We calculated maximum gap near the Fermi level and distance to the site's neighbours for 7 point defects in crystals that contain oxygen. All values come from MS2 calculations carried out in VASP.

| crystal | crystal structure | defect | max. gap near the Fermi level (eV) | mean distance to neighbours (Å) |
|---|---|---|---|---|
| Sc3PO7 | R3m | 14.3% F | 3.81 | 1.6795 |
| KSrCO3F | Amm2 | Bi-doped, +2% biaxial strain in the (11-20) plane, cell of 28 atoms | 2.76 | 2.6175 |
| CaH12I2O6 | P321 | Se-doped, cell of 42 atoms | 2.35 | 2.4719 |
| La2SO2 | P-3m1 | 25% As, +3% biaxial strain in the (0001) plane | 1.75 | 3.1167 |
| SiO2 | P4_2/mnm | P-doped, cell of 24 atoms | 1.52 | 2.0746 |
| In2O3 | Ia-3 | Cd-doped, cell of 40 atoms | 0.95 | 2.2624 |
| Ta2O5 | Cmmm | 25% Pd | 0.79 | 1.9593 |

Knowing the maximum gap near the Fermi level of a crystal in this set says little about its distance to the site's neighbours. Of all the entries, Sc3PO7 with 14.3% F reaches the largest maximum gap near the Fermi level and Ta2O5 with 25% Pd the smallest, with 3.81 eV and 0.79 eV respectively.